For 6 sheets that contain lutetium, layer spacing and mean nearest-neighbour distance were calculated with PBE+D3(BJ) using VASP 6.6.1. The results are listed below.

```
crystal                  form  layer spacing (Å)  mean nearest-neighbour distance (Å)
LuScBr2O2            2 layers              8.318                               2.4345
LaLuGeI2   parallel, I over I             11.260                               3.0254
LaLuTe6              2 layers             12.740                               3.1097
LuNbS6               2 layers              9.018                               2.3111
LuNbSe6              2 layers              9.495                               2.5854
LuTaSe2S2            2 layers              5.853                               2.5254
```

LaLuTe6 has the largest layer spacing, 12.740 Å, and LuTaSe2S2 the smallest, 5.853 Å. Layer spacing and mean nearest-neighbour distance tend to rise together: where layer spacing is larger, mean nearest-neighbour distance is usually larger. LuNbS6 and LuTaSe2S2 do not fit this pattern. Layer spacing is larger for LuNbS6 (9.018 Å against 5.853 Å), while its mean nearest-neighbour distance is smaller (2.3111 Å against 2.5254 Å).